**Crystals of space group I-42d: calculated Young's modulus and Grüneisen parameter**

Here are the Young's modulus and Grüneisen parameter I calculated for 13 crystals of space group I-42d, using PBEsol as implemented in VASP 6.6.1.

| crystal | Young's modulus (GPa) | Grüneisen parameter at 300 K |
|---|---|---|
| GaInN2 | 195.4 | 0.79 |
| CuBSe2 | 134.1 | 1.13 |
| ZnGeP2 | 127.5 | 0.72 |
| ScInN2 | 119.2 | 0.61 |
| CuBTe2 | 113.2 | 1.09 |
| Ga2SbP | 101.8 | 0.67 |
| GaCuS2 | 99.6 | 0.97 |
| Ga2BiP | 86.3 | 0.67 |
| CuGeP2 | 53.3 | 0.63 |
| LiGaSe2 | 44.5 | 0.69 |
| GeO2 | 42.0 | 0.15 |
| GeS2 | 35.0 | 0.48 |
| GeSe2 | 27.8 | 0.40 |

The Young's modulus ranges from 27.8 GPa for GeSe2 up to 195.4 GPa for GaInN2. The Young's modulus and the Grüneisen parameter broadly go together here, so that a higher Young's modulus usually comes with a larger Grüneisen parameter. Not every pair fits, though. ScInN2 has a Young's modulus of 119.2 GPa and LiGaSe2 one of 44.5 GPa, so ScInN2 is the one with the higher Young's modulus, and still its Grüneisen parameter of 0.61 is smaller than the 0.69 of LiGaSe2. A further case is GaInN2 set against CuBTe2. Even though the Young's modulus of GaInN2 (195.4 GPa) is higher than that of CuBTe2 (113.2 GPa), its Grüneisen parameter is smaller, at 0.79 compared with 1.09 for CuBTe2. Take GeO2 42.0 GPa, GeS2 35.0 GPa, GeSe2 27.8 GPa, where one element moves down its group and the rest stay the same. The Young's modulus goes down at every step. The mean Young's modulus is 57.1 GPa for the 5 crystals that contain germanium and 111.8 GPa for all the others.